## Computed elastic constant C44, longitudinal speed of sound and Young's modulus for crystals of three elements

The 17 crystals of three elements in the table below were treated with PET-MAD-S 1.6 in UPET, and their calculated elastic constant C44, longitudinal speed of sound and Young's modulus are listed. Unlike the other columns, the mean atomic mass is obtained from the formula rather than from the calculations.

\begin{tabular}{lrrrrr}
\hline
crystal & structure & C44 (GPa) & longitudinal speed of sound (km/s) & Young's modulus (GPa) & mean atomic mass (u) \\
\hline
LiBiCl6 & R-3 & 11 & 2.881 & 25.2 & 54 \\
CsHgCl3 & cubic perovskite & 13 & 3.214 & 36.3 & 88 \\
SiSn2Pb & P-4m2 & 26 & 3.420 & 51.2 & 118 \\
MgHgSe2 & P-4m2 & 23 & 3.439 & 42.0 & 96 \\
CuAuSn2 & P-3m1 & 31 & 3.460 & 74.9 & 124 \\
Ca4SnBi & P4mm & 20 & 3.764 & 50.8 & 81 \\
Ga5Sb4As & I-4m2 & 42 & 4.163 & 80.2 & 91 \\
TiSn3S8 & R-3m & 26 & 4.592 & 70.2 & 55 \\
TaNb2Mo3 & P4/mmm & 55 & 4.828 & 178.0 & 109 \\
Al2SbAs & P4/mmm & 23 & 4.920 & 89.0 & 63 \\
Sr3P2O8 & R-3m & 45 & 5.961 & 123.2 & 35 \\
Zr2Hf3N5 & R-3m & 174 & 5.967 & 327.0 & 79 \\
Y2In5N7 & R-3m & 83 & 6.243 & 244.2 & 61 \\
Ti3Nb2Al3 & P6\_3/mcm & 45 & 6.249 & 144.2 & 51 \\
HfTiAl4 & F-43m & 93 & 6.496 & 222.8 & 56 \\
ScRuB & P-62m & 115 & 6.787 & 245.0 & 52 \\
ZrTiC2 & I4\_1/amd & 148 & 8.667 & 389.8 & 41 \\
\hline
\end{tabular}

In general, the Young's modulus tends to be higher where the longitudinal speed of sound is higher. The comparison of HfTiAl4 with Zr2Hf3N5 runs counter to this trend. Although HfTiAl4 has the higher longitudinal speed of sound of the two (6.496 km/s against 5.967 km/s), its Young's modulus is lower (222.8 GPa against 327.0 GPa).

The mean longitudinal speed of sound is 6.501 km/s for the 4 crystals that contain titanium and 4.542 km/s for those that do not. With longitudinal speeds of sound of 5.961 km/s and 5.967 km/s, Sr3P2O8 and Zr2Hf3N5 are nearly matched, but the Young's modulus of Sr3P2O8 is 123.2 GPa and that of Zr2Hf3N5 is 327.0 GPa. The highest longitudinal speed of sound in the table is that of ZrTiC2 (8.667 km/s), and the lowest is that of LiBiCl6 (2.881 km/s).